Calculated lattice parameter a and density for crystals with the cubic perovskite structure

For 16 crystals with the cubic perovskite structure we calculated the lattice parameter a and density with PBEsol, using VASP 6.6.1, and the results are collected in the following table. We list the mean atomic mass for reference. It is worked out from the formula, not from the calculations.

```
crystal,mean atomic mass (u),a (Å),density (g/cm³)
NdIrO3,76.89,3.95,10.4
InPbO3,74.00,4.15,8.6
RbTaO3,62.88,4.03,8.0
AgSbO3,55.53,3.94,7.5
BaRuO3,57.28,3.99,7.5
PrVO3,47.97,3.80,7.2
BaNbO3,55.65,4.11,6.8
SrCoO3,38.91,3.77,6.0
BaAgF3,60.44,4.48,5.6
BaZrSe3,93.09,5.20,5.5
TiZnO3,32.25,3.80,4.9
CaCoO3,29.40,3.70,4.8
MgCoO3,26.25,3.64,4.5
NaPbI3,122.18,6.20,4.3
LiSrH3,19.52,3.75,3.1
KCrCl3,39.49,4.87,2.8
```

The largest lattice parameter a belongs to NaPbI3 (6.20 Å). The smallest lattice parameter a belongs to MgCoO3 (3.64 Å). Crystals with a higher mean atomic mass mostly have a larger lattice parameter a as well. NdIrO3 and KCrCl3 go against this. Although NdIrO3 has the higher mean atomic mass of the two, 76.89 u against 39.49 u, its lattice parameter a is smaller, 3.95 Å against 4.87 Å. SrCoO3 (38.91 u) and KCrCl3 (39.49 u) match closely in mean atomic mass. In lattice parameter a they are clearly apart, with 3.77 Å and 4.87 Å. Taking only the 11 crystals that contain oxygen, we get a mean lattice parameter a of 3.90 Å. The other crystals give 4.90 Å. Replacing one element by heavier members of its group, MgCoO3 3.64 Å, CaCoO3 3.70 Å, SrCoO3 3.77 Å, raises the lattice parameter a each time.